Calculated density, mean nearest-neighbour distance and formation energy for crystals of three elements

We calculated the density, mean nearest-neighbour distance and formation energy of 13 crystals of three elements with LDA. The calculations were run in SIESTA 5.4.2, and the results are collected in the table below. The mean atomic mass is not a result of the calculations. It follows directly from the chemical formula.

```
crystal,mean atomic mass (u),density (g/cm³),mean nearest-neighbour distance (Å),formation energy (eV/atom)
In4SbAs3 (Pmm2),100.73,5.7,2.648,-0.1880
Sn2TeS (P4/mmm),99.27,6.0,3.017,-0.3439
In2TeSe (P-6m2),109.05,5.8,2.726,-0.3853
NbPt2Se6 (C2/m),106.32,8.5,2.534,-0.4214
Ni3IrSi8 (P4/mmm),49.41,6.2,2.333,-0.4956
Cu2WS4 (I-42m),62.74,5.3,2.246,-0.5127
Cd2NF (R-3m),64.46,7.8,2.346,-0.7680
HfMo2N3 (P-3m1),68.74,11.2,2.176,-1.3494
NaLi3S2 (Pn-3m),17.99,1.8,2.550,-1.3638
NaBiO3 (R3c),55.99,7.1,2.138,-1.4286
CaPbO2 (Pmma),69.82,7.6,2.359,-2.3163
NbPO4 (Cmmm),31.31,5.6,1.757,-2.5427
HfNbO4 (P2_1),55.90,8.6,2.046,-3.4906
```

The largest mean nearest-neighbour distance in the table belongs to Sn2TeS (3.017 Å). The smallest mean nearest-neighbour distance belongs to NbPO4 (1.757 Å). Broadly, the mean nearest-neighbour distance follows the formation energy: a higher formation energy mostly goes with a larger mean nearest-neighbour distance. One exception is Ni3IrSi8. Its formation energy is higher than that of NaLi3S2 (-0.4956 eV/atom against -1.3638 eV/atom), yet its mean nearest-neighbour distance is smaller (2.333 Å against 2.550 Å).